# Band gaps of crystals of space group P6_3mc

For 8 crystals of space group P6_3mc I have computed the band gaps with LDA, using PySCF 2.15.1. The results are collected in the table below. The crystal structures used here had previously been relaxed with PBE+D3(BJ). The mean atomic mass is derived from the formula of each crystal and not from the calculations.

\begin{tabular}{lrr}
\hline
crystal & mean atomic mass (u) & band gap (eV) \\
\hline
NbTeSe & 100 & 0.00 \\
CdI2 & 122 & 2.03 \\
TiTeSe & 85 & 0.00 \\
TiSeS & 53 & 0.00 \\
InTeCl & 93 & 0.53 \\
MoSeS & 69 & 0.64 \\
GaTlTeSe & 120 & 0.00 \\
GaS & 51 & 1.31 \\
\hline
\end{tabular}

For these crystals, band gap and mean atomic mass seem to vary independently of one another. Among the crystals that contain selenium, of which there are 5, the band gap averages 0.13 eV, while among the rest it averages 1.29 eV.